Films that contain tellurium and their calculated minimum direct gap, ionisation energy, surface energy and electron affinity

Calculations with PBEsol in GPAW give the minimum direct gap, ionisation energy, surface energy and electron affinity for the 10 films that contain tellurium in the table below.

| crystal | crystal structure | film | minimum direct gap (eV) | ionisation energy (eV) | surface energy (J/m²) | electron affinity (eV) |
|---|---|---|---|---|---|---|
| TeO2(001) | P4_12_12 | 5.6 Å | 1.248 | 5.9 | 0.974 | 4.880 |
| Cs2TeI6(111) | Fm-3m | 6.7 Å | 1.643 | 5.8 | 0.060 | 4.143 |
| MgCdTe2(110) | I-42d | 4.6 Å | 2.388 | 5.7 | 0.280 | 3.290 |
| ZnCd2Te3(010) | Imm2 | 13.5 Å | 1.282 | 5.2 | 0.287 | 3.881 |
| Zn2HgTe3(11-20) | P3m1 | 8.8 Å | 1.298 | 5.1 | 0.244 | 3.825 |
| Pb4TeSe3(100) | C2/m | 21.4 Å | 0.507 | 5.1 | 0.488 | 4.654 |
| Sb4Te3S3(010) | Cm | 4.1 Å | 1.472 | 5.1 | 0.192 | 3.669 |
| HgTe(11-20) | wurtzite | 9.2 Å | 0.892 | 5.1 | 0.150 | 4.167 |
| Te8Se(100) | C2 | 3.7 Å | 1.257 | 5.0 | 0.186 | 3.999 |
| Cs2Te(001) | Pnma | 11.4 Å | 1.755 | 3.0 | 0.169 | 1.293 |

The minimum direct gap is largest for MgCdTe2(110), at 2.388 eV, and smallest for Pb4TeSe3(100), at 0.507 eV. Crystals with a larger minimum direct gap mostly have a smaller electron affinity. Cs2TeI6(111) and ZnCd2Te3(010) go against this. Although Cs2TeI6(111) has the larger minimum direct gap of the two (1.643 eV and 1.282 eV), its electron affinity of 4.143 eV is larger than the 3.881 eV of ZnCd2Te3(010).